Densities of states near the Fermi level of crystals that contain silicon

This table holds calculated densities of states near the Fermi level of 6 crystals that contain silicon. Method: PBE+D3, program: VASP 6.6.1. Before these calculations, each structure was relaxed with PBE+D3(BJ). Unlike the other columns, mean atomic mass needs no calculation beyond the formula.

| crystal | structure | mean atomic mass (u) | DOS within 0.2 eV of the Fermi level (states/eV per atom) |
|---|---|---|---|
| Li2SiPbO4 | Pmmm | 39.15 | 0.077 |
| Ag2SiPbO4 | Pmmm | 64.38 | 0.205 |
| Cu2SiPbO4 | Pmmm | 53.30 | 0.214 |
| K2SiPbO4 | Pmmm | 47.18 | 0.256 |
| SiC3 | Pmm2 | 16.03 | 0.054 |
| Na2SiPbO4 | Pmmm | 43.16 | 0.197 |

- Density of states near the Fermi level ranges from 0.054 states/eV per atom for SiC3 to 0.256 states/eV per atom for K2SiPbO4.
- Where the density of states near the Fermi level is higher, the mean atomic mass is usually higher too.
- K2SiPbO4 does not fit this trend. Its density of states near the Fermi level is higher than that of Ag2SiPbO4 (0.256 states/eV per atom against 0.205 states/eV per atom), yet its mean atomic mass is lower (47.18 u against 64.38 u).
- Down one group the density of states near the Fermi level rises steadily, as the series Li2SiPbO4 0.077 states/eV per atom, Na2SiPbO4 0.197 states/eV per atom, K2SiPbO4 0.256 states/eV per atom shows.